Computed values for crystals of space group C2/m that contain oxygen: effective electron mass and static permittivity

This table lists the effective electron mass and static permittivity of 10 crystals of space group C2/m that contain oxygen. All values were calculated with PBEsol in the unnamed code.

```
crystal       electron mass (mₑ)  static relative permittivity
MgZn4O5                     0.22                         22.32
ScZn2Al2InO8                0.30                         12.18
Al2Ga2SnO8                  0.32                          9.68
Al2Ga2GeO8                  0.32                          9.93
Al2Ga2SiO8                  0.34                         10.11
Mg2SiGeO6                   0.35                         17.02
Si3GeO8                     0.44                         11.87
AlGa2Cu3O6                  0.53                         10.23
Ca3Nb2O8                    0.59                         18.33
La2GaAg3O6                  0.64                         13.89
```

Which crystal has the highest static permittivity? It is MgZn4O5, at 22.32. The lowest belongs to Al2Ga2SnO8, at 9.68. In this table, knowing the static permittivity of a crystal tells you little about its effective electron mass. The two are not clearly linked. In this table, 5 crystals contain aluminium. Their mean static permittivity is 10.43. The remaining crystals average 16.69. Al2Ga2SiO8 and AlGa2Cu3O6 have nearly equal static permittivity, 10.11 and 10.23. Yet for Al2Ga2SiO8 the effective electron mass is 0.34 mₑ, and for AlGa2Cu3O6 it is 0.53 mₑ.